**Crystals of three elements with their computed formation energy and elastic constant C44**

Listed are 12 crystals of three elements together with their formation energy and elastic constant C44. The numbers come from calculations with PBEsol, run in Quantum ESPRESSO 7.5.

| crystal | formation energy (eV/atom) | C44 (GPa) |
|---|---|---|
| Mg3GaC (Pm-3m) | 0.14 | 43 |
| VInFe2 (Heusler) | 0.05 | 90 |
| PtWMo2 (P4/mmm) | -0.08 | 194 |
| Li2CuSb (Heusler) | -0.28 | 57 |
| TiInAu2 (Heusler) | -0.34 | 70 |
| NaO3F (P2_13) | -0.45 | 13 |
| NbMoN (P3m1) | -0.61 | 94 |
| CaCrS4 (I4_1/amd) | -0.83 | 10 |
| YGaN2 (R-3m) | -0.94 | 62 |
| Al4PN3 (R3m) | -1.02 | 47 |
| Al2BN3 (P3m1) | -1.15 | 107 |
| CaCrO4 (I4_1/amd) | -2.45 | 33 |

The elastic constant C44 spans a range from 10 GPa for CaCrS4 up to 194 GPa for PtWMo2, which mark the lowest and highest values in the set. If you sort the entries by elastic constant C44, the formation energy does not follow any clear pattern.